**Overview of density and lattice parameter a in crystals of space group Pmmn**

This table lists the density and lattice parameter a of 10 crystals of space group Pmmn, as calculated with rev-vdW-DF2 in CP2K.

```
crystal  density (g/cm³)   a (Å)
V2O5               3.377  3.5514
TiClO              3.414  3.2418
Nb2O5              4.443  3.8337
InBrO              5.289  3.6856
Ti2NbN3            6.443  3.0213
ReMoS4             6.453  3.1365
Ta2O5              7.630  3.8366
TiTaC2             9.943  3.1043
HfTiN2             9.953  3.1150
GaPt2Bi           13.560  4.1291
```

There is no clear link between lattice parameter a and density among these crystals.